# Degree of spin polarisation near the Fermi level and maximum atomic spin moment of crystals that contain fluorine

For 7 crystals that contain fluorine, the degree of spin polarisation near the Fermi level and maximum atomic spin moment given below were calculated with PBEsol, using VASP 6.6.1. These calculations used structures relaxed in advance with PBE. The mean atomic mass given in the table derives from the formula alone.

| crystal | structure | degree of spin polarisation (%) | mean atomic mass (u) | max. spin moment of an atom (μB) |
|---|---|---|---|---|
| Tl3RuF6 | Fm-3m | 100 | 82.8 | 0.86 |
| Cs2CuF4 | I4/mmm | 98 | 57.9 | 0.70 |
| Rb2IrF6 | P-3m1 | 99 | 53.0 | 0.69 |
| K2OsBrF5 | I4mm | 100 | 49.3 | 1.55 |
| Cu2AgF4 | Cmmm | 93 | 44.4 | 0.40 |
| K2FeCuF6 | P4/mmm | 67 | 31.2 | 3.96 |
| Na2CrFeF6 | C2/m | 34 | 26.8 | 3.54 |

Where the mean atomic mass is higher, the degree of spin polarisation near the Fermi level is mostly higher too. Contrary to this tendency, the degree of spin polarisation near the Fermi level of Cs2CuF4 (98 %) is lower than that of K2OsBrF5 (100 %), even though the mean atomic mass of Cs2CuF4 (57.9 u) is higher than that of K2OsBrF5 (49.3 u).